**Calculated Young's modulus, elastic constant C11 and formation energy of crystals that contain carbon**

This table contains Young's modulus, elastic constant C11 and formation energy of 17 crystals that contain carbon, computed at the PET-OMAD-S level with UPET.

| crystal | structure | Young's modulus (GPa) | C11 (GPa) | formation energy (eV/atom) |
|---|---|---|---|---|
| TaVMo2C4 | R3m | 402.8 | 509.6 | −0.2555 |
| TaVCN | P31m | 450.0 | 509.4 | −0.7992 |
| TiRuCN | R3m | 213.4 | 500.5 | −0.5311 |
| Ta5Nb3C8 | R3m | 377.3 | 480.0 | −0.6681 |
| Hf2TaC3 | I4/mmm | 422.2 | 470.9 | −0.9412 |
| Zr2HfC2N | P3m1 | 387.0 | 433.5 | −1.3534 |
| NbAlC2 | P-6m2 | 259.1 | 419.2 | 0.1471 |
| TaW5CN5 | P3m1 | 85.8 | 366.3 | −0.1593 |
| Ta2NbSi3C6 | P3m1 | 216.5 | 347.4 | 0.0405 |
| Nb2Ge3C5 | R3m | 206.0 | 309.4 | 0.3927 |
| WGeC2 | P3m1 | 183.7 | 304.9 | 0.6323 |
| SnC | wurtzite | 190.9 | 233.8 | 0.7518 |
| Ta3GeSnC3 | R3m | 124.5 | 218.4 | 0.3913 |
| SnPbC2 | P-4m2 | 163.7 | 213.4 | 1.1260 |
| SiGe3C2 | P6_3/mmc | 145.5 | 211.6 | 0.8556 |
| GePb2C2 | R3m | 64.3 | 166.3 | 0.8788 |
| Cs2PtC2 | P-3m1 | 38.8 | 35.8 | −0.0486 |

At the top of the range in elastic constant C11 stands TaVMo2C4 with 509.6 GPa. At the bottom stands Cs2PtC2 with 35.8 GPa. Where the Young's modulus is higher, the elastic constant C11 is usually higher too. Not all crystals follow this pattern. For SnC, the Young's modulus is 190.9 GPa and thus higher than the 85.8 GPa of TaW5CN5, while the elastic constant C11 of SnC (233.8 GPa) is lower than that of TaW5CN5 (366.3 GPa). The 4 crystals that contain nitrogen have a mean elastic constant C11 of 452.4 GPa, against 301.6 GPa for the remaining crystals.